This table gives computed ionisation energy and minimum direct gap for 17 single layers that contain sulfur. The calculations used LDA as implemented in GPAW. All structures had been relaxed with PBE before these calculations.

```
crystal        ionisation energy (eV)  minimum direct gap (eV)
ScBiS3                          6.731                    2.015
ZrTiPtS6                        6.319                    1.086
Sb2S3                           5.568                    1.249
MoS3                            6.460                    1.258
Bi2Sb2Te3SeS2                   5.659                    0.826
Bi5SbS9                         6.411                    0.987
As4Se3S3                        5.782                    1.084
ZrHfTiS6                        6.399                    0.945
InBiS3                          6.682                    1.665
NbReS4                          5.969                    1.514
BiAsS3                          6.376                    1.037
WMo2S6                          6.126                    1.683
BiPS3                           6.134                    0.698
Sc2Sb2Te3SeS2                   5.642                    1.291
Bi4Se3S3                        6.335                    1.128
ZrTiSnS6                        6.598                    0.745
GaS                             6.275                    2.294
```

The ionisation energy and the minimum direct gap show no clear relation in this table. We separate the 4 crystals that contain antimony from the rest. Their mean ionisation energy is 5.820 eV, against 6.322 eV for the others. Among these crystals, the ionisation energy is highest for ScBiS3 (6.731 eV). It is lowest for Sb2S3 (5.568 eV).